Calculated values of elastic constant C12, lattice parameter a and elastic constant C13, crystals of space group R3 that contain fluorine

For 8 crystals of space group R3 that contain fluorine, the elastic constant C12, lattice parameter a and elastic constant C13 were calculated with SevenNet-0 in SevenNet. The results are given below.

| crystal | C12 (GPa) | a (Å) | C13 (GPa) |
|---|---|---|---|
| NaH6SO6F | 29.61 | 5.7651 | 36.79 |
| NaH6SeO6F | 18.64 | 5.9686 | 26.26 |
| CsNaPb2F6 | 27.47 | 6.5219 | 25.79 |
| CsTlPb2F6 | 29.29 | 6.9058 | 21.25 |
| CsInPb2F6 | 24.91 | 6.9481 | 11.48 |
| Ba3Mg2HgB3O9F3 | 68.12 | 9.0268 | 45.85 |
| Ba3Mg2CdB3O9F3 | 66.94 | 9.0657 | 49.92 |
| Ba3CaMg2B3O9F3 | 68.77 | 9.1367 | 47.31 |

Across the table, Ba3CaMg2B3O9F3 is at the top end of the lattice parameter a range with 9.1367 Å, and NaH6SO6F is at the bottom end with 5.7651 Å. The elastic constant C12 mostly increases along with the lattice parameter a, with some exceptions. CsInPb2F6 is an exception to this: its lattice parameter a is larger than that of NaH6SO6F (6.9481 Å against 5.7651 Å), yet its elastic constant C12 is lower (24.91 GPa against 29.61 GPa). The 3 crystals that contain boron have a mean lattice parameter a of 9.0764 Å, against 6.4219 Å for the others.